Computed band gaps across crystals that contain barium

For this table we calculated the band gaps of 15 crystals that contain barium, using PBEsol+D3(BJ) as implemented in GPAW. The geometries going into these calculations come from a prior relaxation with PBE. The mean atomic mass is not a calculated result. It follows directly from the formula. Whether every crystal here can be made is beyond what these calculations show. Some exist only as computed structures.

| crystal | structure | mean atomic mass (u) | band gap (eV) |
|---|---|---|---|
| BaSrF4 | R-3m | 50 | 6.4 |
| BaCO3 | Pnma | 39 | 4.2 |
| Ba3CaMg2B3O9F3 | R3 | 35 | 3.8 |
| Ba3Mg2ZnB3O9F3 | R3 | 36 | 3.8 |
| Ba3Mg2CdB3O9F3 | R3 | 38 | 3.4 |
| Ba3Zn3P2TeO14 | P321 | 44 | 2.8 |
| BaSb2O6 | P-31m | 53 | 2.8 |
| Ba3Mg2HgB3O9F3 | R3 | 43 | 2.7 |
| Ba2ZnS3 | P-6 | 73 | 1.2 |
| BaSeS | Cc | 83 | 1.0 |
| BaNaGaIn2P4 | P-42m | 65 | 0.0 |
| Ba3Hg3As2P | P-6 | 133 | 0.0 |
| BaCaCu2O4 | Amm2 | 46 | 0.0 |
| Ba8Bi2AsP | Amm2 | 135 | 0.0 |
| Ba8Pb2AsP | Amm2 | 135 | 0.0 |

On the whole, band gap and mean atomic mass move in opposite directions here: a larger band gap usually comes with a lower mean atomic mass. An example that goes the other way: the band gap of BaSrF4 (6.4 eV) is larger than that of Ba3Mg2CdB3O9F3 (3.4 eV), and still BaSrF4 has a higher mean atomic mass, 50 u compared with 38 u.

Ba2ZnS3 and BaCaCu2O4 form another exception. The band gap of Ba2ZnS3 is 1.2 eV and that of BaCaCu2O4 is 0.0 eV, so Ba2ZnS3 has the larger band gap of the two. Its mean atomic mass, however, is higher: 73 u for Ba2ZnS3 against 46 u for BaCaCu2O4. In the series Ba3Mg2ZnB3O9F3 3.8 eV, Ba3Mg2CdB3O9F3 3.4 eV, Ba3Mg2HgB3O9F3 2.7 eV, only one element changes, moving down its group, and the band gap falls at each step. Of the crystals in the table, 5 contain fluorine. Their mean band gap is 4.0 eV, while the rest average 1.2 eV.